### Calculated band gaps of crystals of space group R3

The band gaps listed here for 14 crystals of space group R3 are calculated values (LDA, Quantum ESPRESSO). The mean atomic mass is given by the formula rather than calculated.

| crystal | band gap (eV) | mean atomic mass (u) |
|---|---|---|
| Li2NbOsSe6 | 0.000 | 77 |
| AlGa2InSe6 | 0.000 | 76 |
| ScIn3O6 | 2.251 | 49 |
| LiTaNbAgO6 | 1.959 | 48 |
| Fe6RuOsC8 | 0.193 | 45 |
| Al2GaInS6 | 1.640 | 43 |
| Li2TaSbO6 | 3.230 | 41 |
| NaLiTaVO6 | 2.202 | 36 |
| ScGa3O6 | 3.575 | 35 |
| Li2TaVO6 | 2.389 | 34 |
| Sc3GaO6 | 4.332 | 30 |
| YAl5N6 | 3.335 | 26 |
| Al3GaO6 | 5.066 | 25 |
| Mg2TiSiO6 | 3.517 | 22 |

Mean band gap: 3.169 eV for the 9 crystals that contain oxygen, 1.034 eV for the remaining ones. Crystals with a larger band gap tend to have a lower mean atomic mass. An exception: ScIn3O6 has a larger band gap than Al2GaInS6 (2.251 eV against 1.640 eV), yet its mean atomic mass is higher (49 u against 43 u). Likewise, ScGa3O6 has a larger band gap than YAl5N6 (3.575 eV vs. 3.335 eV), while its mean atomic mass is higher (35 u vs. 26 u).

Such calculations cannot tell whether all of these crystals can be prepared. Some of them are known only on paper.